### Comparing density of states near the Fermi level and work function in films with (100) faces that contain arsenic

Using VASP 6.6.1 with PBE, the density of states near the Fermi level and work function were calculated for 10 films with (100) faces that contain arsenic. The table below shows what came out.

<table>
<tr><th>crystal</th><th>crystal structure</th><th>film</th><th>DOS within 0.2 eV of the Fermi level (states/eV per atom)</th><th>work function (eV)</th></tr>
<tr><td>Zr9Si4As2(100)</td><td>–</td><td>11 Å, As at the surface</td><td>1.002</td><td>3.7</td></tr>
<tr><td>SrCoAgAs2(100)</td><td>P4/nmm</td><td>8.7 Å</td><td>0.690</td><td>3.8</td></tr>
<tr><td>SrPd2As2(100)</td><td>P4/nmm</td><td>4.5 Å</td><td>0.740</td><td>3.9</td></tr>
<tr><td>LiCoAs(100)</td><td>P4/nmm</td><td>9.4 Å</td><td>0.680</td><td>4.2</td></tr>
<tr><td>WAs2(100)</td><td>C2/m</td><td>4.0 Å</td><td>0.600</td><td>4.5</td></tr>
<tr><td>Fe2As(100)</td><td>P4/nmm</td><td>9.2 Å</td><td>0.899</td><td>4.6</td></tr>
<tr><td>Mo2AsP(100)</td><td>Pmn2_1</td><td>5.0 Å</td><td>0.562</td><td>4.6</td></tr>
<tr><td>GaNi2As(100)</td><td>Pmn2_1</td><td>6.9 Å</td><td>0.543</td><td>4.6</td></tr>
<tr><td>Ta2AsP(100)</td><td>Imm2</td><td>8.4 Å</td><td>0.554</td><td>4.7</td></tr>
<tr><td>GeAs(100)</td><td>I4mm</td><td>5.6 Å</td><td>0.537</td><td>4.8</td></tr>
</table>

The work function spans a range from 3.7 eV for Zr9Si4As2(100) up to 4.8 eV for GeAs(100). These are the smallest and largest values in the table. In this table, a larger work function mostly comes with a lower density of states near the Fermi level. We should read this as a tendency, since not every pair of crystals follows it. We can see an exception when we compare Fe2As(100) with LiCoAs(100). Fe2As(100) has the larger work function (4.6 eV against 4.2 eV), and yet its density of states near the Fermi level of 0.899 states/eV per atom is higher than the 0.680 states/eV per atom of LiCoAs(100).